The table lists the band gap, electron affinity and surface energy of 15 films with (110) faces. All values were calculated with PBEsol in Quantum ESPRESSO.

```
crystal          crystal structure    film  band gap (eV)  electron affinity (eV)  surface energy (J/m²)
TaBO4(110)                I4_1/amd   6.6 Å            3.4                     4.6                  1.726
NaPN2(110)                   I-42d   8.8 Å            2.9                     2.3                  1.537
LaH3(110)                    Fm-3m   5.8 Å            0.9                     1.6                  0.968
Mg4ZnO5(110)                I4/mmm   6.3 Å            2.5                     2.3                  0.945
Na2Mg2SbAs(110)               Pmma   6.7 Å            0.6                     3.6                  0.603
PtSnS4(110)                   Imma   5.1 Å            0.3                     5.3                  0.600
AlCuSe2(110)                 I-42d   7.9 Å            1.3                     4.0                  0.460
GeO2(110)                   C222_1   4.4 Å            3.5                     4.8                  0.369
InCuSe2(110)                 I-42d   4.1 Å            1.3                     4.0                  0.360
Sb4Te3Se3(110)                 P-1  14.0 Å            0.3                     4.5                  0.322
Cs2InAgF6(110)               Fm-3m  12.7 Å            2.1                     3.9                  0.303
HgS(110)               zinc blende  10.4 Å            0.5                     5.0                  0.246
RbAuO(110)                  I4/mmm  14.0 Å            1.5                     1.8                  0.200
Cs2NiO2(110)                I4/mmm   6.2 Å            1.1                     2.4                  0.144
Cs2SnCl6(110)                Fm-3m  14.6 Å            2.6                     4.5                  0.096
```

At the top of the range in electron affinity stands PtSnS4(110), with 5.3 eV. At the bottom stands LaH3(110), with 1.6 eV. The data give no clear trend between the surface energy and the electron affinity. Compare Na2Mg2SbAs(110) with PtSnS4(110). Their values of surface energy are close, at 0.603 J/m² and 0.600 J/m². Their values of electron affinity are not: 3.6 eV and 5.3 eV.